Listed are 9 crystals that contain germanium together with their mean nearest-neighbour distance and density. The numbers come from calculations with vdW-DF-cx, run in SIESTA 5.4.2. Keep in mind that the mean atomic mass is simply worked out from the formula and is not an output of the calculations.

```
crystal                mean nearest-neighbour distance (Å)  mean atomic mass (u)  density (g/cm³)
GeSn (zinc blende)                                    2.68                    96            5.365
SiGe (Pmma)                                           2.41                    50            3.809
GeSnSeS (R3m)                                         2.78                    76            5.221
Co4SiGe3 (R3)                                         2.35                    60            8.452
BaMgGe (half-Heusler)                                 3.16                    78            4.019
Cd2Ge2AsP3 (C2)                                       2.42                    67            4.772
GeSnS2 (Cm)                                           2.73                    64            4.755
Ge2SiN4 (I-42d)                                       1.79                    33            4.966
AlCu6Ge (Pmm2)                                        2.58                    60            8.089
```

There is a general tendency for a higher mean atomic mass to go with a larger mean nearest-neighbour distance. Do not expect it to hold for every pair. The trend does not hold for GeSn compared with GeSnSeS. Although GeSn has the higher mean atomic mass, 96 u against 76 u, its mean nearest-neighbour distance of 2.68 Å is smaller than the 2.78 Å of GeSnSeS. The mean nearest-neighbour distance spans a range from 1.79 Å for Ge2SiN4 up to 3.16 Å for BaMgGe, which mark the smallest and largest values in the set.